The formation energy and minimum direct gap of 9 crystals of three elements were computed at the vdW-DF-C09 level with SIESTA. The table below gives the results.

```json
[
  {"crystal": "Zn2CdTe3 (I-4m2)", "formation energy (eV/atom)": -0.2558, "minimum direct gap (eV)": 0.93},
  {"crystal": "CdH2O2 (P-3m1)", "formation energy (eV/atom)": -1.1743, "minimum direct gap (eV)": 2.01},
  {"crystal": "LiH2N (Pccn)", "formation energy (eV/atom)": -0.6550, "minimum direct gap (eV)": 2.99},
  {"crystal": "Ga5InN6 (Cm)", "formation energy (eV/atom)": -0.6834, "minimum direct gap (eV)": 1.18},
  {"crystal": "LaBiO3 (R3c)", "formation energy (eV/atom)": -2.4983, "minimum direct gap (eV)": 3.16},
  {"crystal": "Cs2BrF (P4/mbm)", "formation energy (eV/atom)": -2.5815, "minimum direct gap (eV)": 4.37},
  {"crystal": "RbTlH2 (P4/mmm)", "formation energy (eV/atom)": 0.0466, "minimum direct gap (eV)": 1.13},
  {"crystal": "SrZrO2 (R3m)", "formation energy (eV/atom)": -2.6727, "minimum direct gap (eV)": 0.70},
  {"crystal": "MgZn5O6 (P3m1)", "formation energy (eV/atom)": -1.8473, "minimum direct gap (eV)": 1.16}
]
```

In this set, the minimum direct gap did not follow the formation energy in any clear way. Of all entries, Cs2BrF gave the largest minimum direct gap (4.37 eV) and SrZrO2 the smallest (0.70 eV).